### Computed ionisation energy, minimum direct gap and electron affinity of sheets that contain sulfur

The table lists 9 sheets that contain sulfur together with their ionisation energy, minimum direct gap and electron affinity, calculated with HSE06@PBE in GPAW 26.7.0. The structures used here are those obtained earlier by relaxation with rev-vdW-DF2.

| crystal | form | ionisation energy (eV) | minimum direct gap (eV) | electron affinity (eV) |
|---|---|---|---|---|
| SnSO4 | 2 layers | 8.8 | 5.04 | 3.81 |
| Pb3SO6 | single layer | 6.8 | 3.85 | 3.01 |
| GePbS3 | 2 layers | 6.4 | 2.72 | 3.71 |
| CdSnP2S6 | 2 layers | 6.0 | 2.45 | 3.68 |
| WS2 | single layer | 5.9 | 2.42 | 3.45 |
| GaSBr | single layer | 7.0 | 2.39 | 4.69 |
| ZrSeS | 3 layers | 6.3 | 2.31 | 4.81 |
| PtSnSe2S2 | single layer | 6.0 | 1.77 | 4.51 |
| PtS2 | 3 layers | 5.9 | 1.73 | 4.78 |

The largest minimum direct gap in the table belongs to SnSO4, with 5.04 eV, and the smallest to PtS2, with 1.73 eV. A larger electron affinity goes, as a rule, with a smaller minimum direct gap. Of SnSO4 and WS2, it is SnSO4 that has the larger electron affinity (3.81 eV, against 3.45 eV for WS2). Its minimum direct gap, however, is larger: 5.04 eV against 2.42 eV.